# Overview of the calculated density, effective hole mass and mean nearest-neighbour distance of crystals of three elements

For 9 crystals of three elements, the density, effective hole mass and mean nearest-neighbour distance were calculated with PBE using Quantum ESPRESSO, and the results are given in the table. The mean atomic mass is not a result of the calculations but follows directly from the chemical formula.

```json
[
  {"crystal": "Si3SnO8", "structure": "C2", "mean atomic mass (u)": 28, "density (g/cm³)": 2.8, "hole mass (mₑ)": 4.075, "mean nearest-neighbour distance (Å)": 1.6571},
  {"crystal": "SiGe3O8", "structure": "C2", "mean atomic mass (u)": 31, "density (g/cm³)": 3.3, "hole mass (mₑ)": 2.956, "mean nearest-neighbour distance (Å)": 1.7099},
  {"crystal": "Ti2N2O", "structure": "Cc", "mean atomic mass (u)": 28, "density (g/cm³)": 4.4, "hole mass (mₑ)": 1.195, "mean nearest-neighbour distance (Å)": 1.8858},
  {"crystal": "Li2WO4", "structure": "spinel", "mean atomic mass (u)": 37, "density (g/cm³)": 5.6, "hole mass (mₑ)": 1.787, "mean nearest-neighbour distance (Å)": 1.9020},
  {"crystal": "ZrGeO4", "structure": "P2_1/c", "mean atomic mass (u)": 38, "density (g/cm³)": 5.6, "hole mass (mₑ)": 1.993, "mean nearest-neighbour distance (Å)": 1.9468},
  {"crystal": "MgZnO2", "structure": "Cm", "mean atomic mass (u)": 30, "density (g/cm³)": 4.1, "hole mass (mₑ)": 0.870, "mean nearest-neighbour distance (Å)": 1.9884},
  {"crystal": "Li6Br3N", "structure": "I4/m", "mean atomic mass (u)": 30, "density (g/cm³)": 2.7, "hole mass (mₑ)": 2.418, "mean nearest-neighbour distance (Å)": 2.1503},
  {"crystal": "HgHF", "structure": "half-Heusler", "mean atomic mass (u)": 74, "density (g/cm³)": 8.7, "hole mass (mₑ)": 0.808, "mean nearest-neighbour distance (Å)": 2.3906},
  {"crystal": "ZrPbS3", "structure": "Pnma", "mean atomic mass (u)": 79, "density (g/cm³)": 5.2, "hole mass (mₑ)": 0.885, "mean nearest-neighbour distance (Å)": 2.5934}
]
```

- The largest effective hole mass in the table is found for Si3SnO8 (4.075 mₑ), and the smallest effective hole mass for HgHF (0.808 mₑ).
- Crystals with a larger mean nearest-neighbour distance tend to have a smaller effective hole mass.
- Counter to the trend, Li6Br3N shows an effective hole mass of 2.418 mₑ, which is larger than the 1.195 mₑ found for Ti2N2O, even though Li6Br3N has the larger mean nearest-neighbour distance (2.1503 Å against 1.8858 Å).